## Calculated mean nearest-neighbour distance, layer spacing and energy above the bulk of sheets that contain antimony

Listed below are 18 sheets that contain antimony with their mean nearest-neighbour distance, layer spacing and energy above the bulk, calculated in VASP at the PBE+D3(BJ) level.

<table>
<tr><th>crystal</th><th>form</th><th>mean nearest-neighbour distance (Å)</th><th>layer spacing (Å)</th><th>energy above the bulk (J/m²)</th></tr>
<tr><td>TiSbTe2Se2</td><td>2 layers</td><td>2.662</td><td>6.15</td><td>0.48</td></tr>
<tr><td>InSb2Se4Br</td><td>2 layers</td><td>2.691</td><td>5.85</td><td>0.49</td></tr>
<tr><td>SbPO4</td><td>2 layers</td><td>1.628</td><td>5.14</td><td>0.61</td></tr>
<tr><td>SbAsTe2Se</td><td>3 layers</td><td>2.883</td><td>9.64</td><td>0.47</td></tr>
<tr><td>GaSbTe3</td><td>3 layers</td><td>2.896</td><td>9.76</td><td>0.53</td></tr>
<tr><td>BiSbBr6</td><td>3 layers</td><td>2.835</td><td>6.39</td><td>0.19</td></tr>
<tr><td>GaSb2AsP2</td><td>2 layers</td><td>2.481</td><td>10.17</td><td>0.51</td></tr>
<tr><td>Sb2I3Cl3</td><td>2 layers</td><td>2.818</td><td>6.47</td><td>0.21</td></tr>
<tr><td>HgSbS3</td><td>2 layers</td><td>2.389</td><td>6.99</td><td>0.35</td></tr>
<tr><td>Bi2Sb2Te4SeS</td><td>2 layers</td><td>2.935</td><td>9.85</td><td>0.48</td></tr>
<tr><td>InSb3Te4Se2</td><td>2 layers</td><td>2.916</td><td>9.71</td><td>0.50</td></tr>
<tr><td>GaSb3Te4Se2</td><td>2 layers</td><td>2.855</td><td>9.72</td><td>0.45</td></tr>
<tr><td>Bi3SbTe6</td><td>2 layers</td><td>3.062</td><td>10.15</td><td>0.46</td></tr>
<tr><td>MnBiSbTe4</td><td>2 layers</td><td>2.947</td><td>13.38</td><td>0.46</td></tr>
<tr><td>InBi2SbTe3Se3</td><td>2 layers</td><td>2.857</td><td>9.79</td><td>0.42</td></tr>
<tr><td>BiSb3Te3Se3</td><td>2 layers</td><td>2.880</td><td>9.78</td><td>0.44</td></tr>
<tr><td>Ga2SbAs</td><td>3 layers</td><td>2.659</td><td>4.86</td><td>0.76</td></tr>
<tr><td>Sb4SeS5</td><td>3 layers</td><td>2.701</td><td>9.19</td><td>0.36</td></tr>
</table>

Ga2SbAs shows the highest energy above the bulk in the table, 0.76 J/m². The lowest energy above the bulk, 0.19 J/m², belongs to BiSbBr6. The layer spacing and the energy above the bulk appear unrelated in these data. A mean energy above the bulk of 0.58 J/m² is found for the 3 crystals that contain arsenic, compared with 0.43 J/m² for the rest.